## Calculated volume per atom and density for crystals of space group P31m

The table below lists the volume per atom and density of 11 crystals of space group P31m, all calculated with r2SCAN in the unnamed code.

| crystal | volume per atom (Å³) | density (g/cm³) |
|---|---|---|
| PtBi2 | 26.8 | 12.67 |
| Si2GePb3C6 | 14.4 | 7.92 |
| ZrTi2Zn3N6 | 11.2 | 5.79 |
| GaIn5As6 | 27.4 | 5.51 |
| AlGa3In2As6 | 24.6 | 5.15 |
| Al2Ga3InSb6 | 30.0 | 5.11 |
| Ga5InAs3P3 | 22.3 | 4.84 |
| Ga2InB3P3N3 | 12.4 | 4.69 |
| Mg3ZnCd2Te6 | 33.4 | 4.68 |
| Si2GeSn | 24.1 | 4.27 |
| Si6Ge5Sn | 22.2 | 4.05 |

PtBi2 has the highest density in the table (12.67 g/cm³), and Si6Ge5Sn has the lowest density (4.05 g/cm³). As far as this table goes, the density doesn't follow the volume per atom in any consistent way. Density is the mean atomic mass divided by the volume per atom. With the mass in u and the volume in Å³, multiply by 1.6605 to get g/cm³.